### Table of maximum zone-centre phonon frequency without LO shift, density and formation energy for crystals of space group Amm2

None of the values in this table are measured. The maximum zone-centre phonon frequency without LO shift, density and formation energy of these 6 crystals of space group Amm2 come from SevenNet-l3i5 calculations carried out in SevenNet.

| crystal | max. phonon at Γ, no LO shift (cm⁻¹) | density (g/cm³) | formation energy (eV/atom) |
|---|---|---|---|
| KYTi2O6 | 749.84 | 4.369 | -2.991 |
| TiCoSi4 | 448.91 | 4.551 | -0.380 |
| Zr2HfTiSe8 | 296.05 | 5.288 | -1.146 |
| Y2AlFe2Sb | 327.93 | 5.930 | -0.384 |
| Ba3HfPb2O9 | 695.88 | 7.976 | -2.255 |
| ZrHf2Pb3O9 | 721.17 | 9.083 | -2.524 |

Compare maximum zone-centre phonon frequency without LO shift and formation energy and you find that the higher the maximum zone-centre phonon frequency without LO shift, the lower the formation energy, in most but not all cases. The tendency does not hold everywhere. Take TiCoSi4 and Zr2HfTiSe8: TiCoSi4 has the higher maximum zone-centre phonon frequency without LO shift, 448.91 cm⁻¹ against 296.05 cm⁻¹, but its formation energy of -0.380 eV/atom is higher than the -1.146 eV/atom of Zr2HfTiSe8.